Runs in VASP with mBJ gave the minimum direct gaps of the 19 crystals that contain phosphorus listed in the table. Before these runs, the structures had been relaxed using r2SCAN. The mean atomic mass was added from the formula and did not come from the calculations.

```
crystal       structure  mean atomic mass (u)  minimum direct gap (eV)
In4SbAsP2            Pm                 89.74                     0.21
In4As3P           I-42m                 89.38                     0.79
In5As2P3             Cm                 81.69                     1.09
Al8Sb6AsP          Amm2                 65.77                     1.39
Al2Ga2SbAs2P       Aem2                 62.00                     1.57
Al8In2Sb5P5          Cm                 60.46                     1.04
Ga2InP3            Imm2                 57.86                     2.25
Zn3P2          P4_2/nmc                 51.62                     1.34
AlIn2BP4             Cm                 48.92                     0.87
Al3As2P          Cmc2_1                 43.63                     2.69
B3SbAsP              Cm                 43.35                     1.47
TaPO5              C2/c                 41.70                     5.00
Al2AsP             P3m1                 39.96                     2.58
Al4Ga2AsP5           Cm                 39.76                     2.34
Al4AsP3           I-42m                 34.47                     2.33
AlP            wurtzite                 28.98                     3.18
AlP            P4_2/mnm                 28.98                     2.61
Zn2PHO5             P-1                 26.97                     5.98
BPO4             P3_121                 17.63                     9.92
```

- In most cases, a crystal with a higher mean atomic mass showed a smaller minimum direct gap.
- Against this tendency, the minimum direct gap of Al8Sb6AsP (1.39 eV) was larger than that of AlIn2BP4 (0.87 eV), even though Al8Sb6AsP had the higher mean atomic mass (65.77 u against 48.92 u).
- The largest minimum direct gap in the table was found for BPO4, at 9.92 eV. The smallest minimum direct gap was that of In4SbAsP2, at 0.21 eV.
- Averaged over the 3 crystals that contain oxygen, the minimum direct gap was 6.97 eV, against 1.73 eV for the rest.